### Crystals that contain nickel and their calculated c-axis Drude plasma energy, c-axis product of resistivity and mean free path and Debye temperature

Calculations with PBEsol in the unnamed plane-wave code have given us the c-axis Drude plasma energy, c-axis product of resistivity and mean free path and Debye temperature of 11 crystals that contain nickel, which are set out in the table below.

| crystal | structure | c-axis Drude plasma energy (eV) | c-axis product of resistivity and mean free path (×10⁻¹⁶ Ω m²) | elastic Debye temperature (K) |
|---|---|---|---|---|
| Mg2Ni3N | R-3m | 5.29 | 8.6 | 462.2 |
| Al3NiPt | P3m1 | 4.38 | 23.6 | 444.4 |
| NiAgRu2 | P4/mmm | 4.89 | 7.2 | 388.0 |
| Ti2NiW | P4/mmm | 4.03 | 13.5 | 348.5 |
| InNi3Sn2 | P6/mmm | 6.35 | 9.7 | 337.2 |
| In2Ni3Sn | P6/mmm | 6.96 | 7.2 | 328.9 |
| Ti3Ni2 | P-3m1 | 3.35 | 10.7 | 325.6 |
| InNi2Au | P4/mmm | 4.19 | 16.8 | 319.0 |
| In2Ni3Sb | P6/mmm | 6.56 | 7.6 | 306.3 |
| In2Ni | P4/mmm | 6.69 | 8.6 | 278.6 |
| NiPdSn2 | P-3m1 | 4.74 | 17.8 | 276.2 |

The Debye temperature and the c-axis Drude plasma energy do not appear to be connected in any clear way for these crystals.